Below are 11 crystals that contain silicon with their effective electron mass, effective hole mass and band gap, calculated with PBE+D3(BJ) using CP2K. The crystal structures were relaxed beforehand with PBE. Unlike the other columns, the mean atomic mass needs no calculation. The formula gives it.

```
crystal,mean atomic mass (u),electron mass (mₑ),hole mass (mₑ),band gap (eV)
Sr3SiSe (P3m1),73.98,0.2,0.520,0.50
Si3Ge3N8 (Imm2),29.59,0.4,0.778,2.05
SiGe5N8 (R-3m),35.95,0.4,0.780,2.10
Si3Ge3N8 (R-3m),29.59,0.4,0.821,2.54
Si5PbN8 (I-4),32.83,0.6,1.300,2.13
Si6GeSnO16 (Fmmm),25.66,0.4,1.371,3.28
Si3N4 (P31c),20.04,0.7,1.440,4.72
SiGe2SnO8 (Pmmm),35.00,0.2,1.452,1.33
LiAlSiGeO6 (C2),23.06,0.5,2.147,4.00
Mg4SiSnO8 (F-43m),26.57,0.3,3.122,3.07
Si2SnCO8 (C2),26.24,0.7,3.279,2.90
```

Where the band gap is larger, the mean atomic mass is usually lower. Si5PbN8 and Si3Ge3N8 (Imm2) go against this. Si5PbN8 has the larger band gap (2.13 eV against 2.05 eV), yet its mean atomic mass is higher (32.83 u against 29.59 u). The range of band gap runs from 0.50 eV for Sr3SiSe up to 4.72 eV for Si3N4.